## Films that contain lithium: ionisation energy, surface energy and minimum direct gap

Here are ionisation energy, surface energy and minimum direct gap for 16 films that contain lithium. None of these are measured. They were calculated with PBEsol in VASP 6.6.1.

```
crystal             crystal structure    film  ionisation energy (eV)  surface energy (J/m²)  minimum direct gap (eV)
LiBr(10-10)                  wurtzite  14.3 Å                   7.077                    0.2                    4.819
LiGaS2(100)                    Pna2_1   9.8 Å                   6.064                    0.5                    2.473
Li2TiO3(010)                     Immm   7.9 Å                   6.064                    0.6                    3.133
Li3PS4(100)                     I-42m  11.1 Å                   5.715                    0.5                    2.288
NaLiAl2O4(010)                   C2/m   5.7 Å                   5.589                    1.6                    3.590
LiLa2TaO6(010)                 P2_1/c   5.8 Å                   5.194                    1.1                    3.456
NaLi2Sc3N3Cl3(010)                 Cm  15.0 Å                   4.980                    1.1                    2.930
Li2Te(111)               antifluorite  11.2 Å                   4.534                    0.3                    3.078
LiH(110)                    rock salt   9.9 Å                   4.138                    0.8                    2.689
RbLiSe(100)                    P4/nmm   6.8 Å                   4.033                    0.4                    1.983
Li2O(111)                antifluorite  15.9 Å                   3.951                    0.6                    3.041
NaLiH4N2(010)                    Fdd2   6.3 Å                   3.882                    0.2                    2.248
LiInSn(110)              half-Heusler   4.7 Å                   3.740                    0.5                    0.650
LiNbO2(11-20)                P6_3/mmc   7.2 Å                   3.043                    2.4                    0.346
NaLi5P2(11-20)                   P3m1   4.3 Å                   2.851                    0.5                    0.654
Li4NF(001)                     I4_1/a   7.4 Å                   2.488                    0.8                    1.083
```

Compare ionisation energy and minimum direct gap. In most cases, the crystal with the higher ionisation energy also has the larger minimum direct gap. Compare LiGaS2(100) with Li2Te(111). LiGaS2(100) has the higher ionisation energy: 6.064 eV against 4.534 eV. Its minimum direct gap is smaller, though: 2.473 eV against 3.078 eV. LiBr(10-10) has the largest minimum direct gap, at 4.819 eV. LiNbO2(11-20) has the smallest, at 0.346 eV.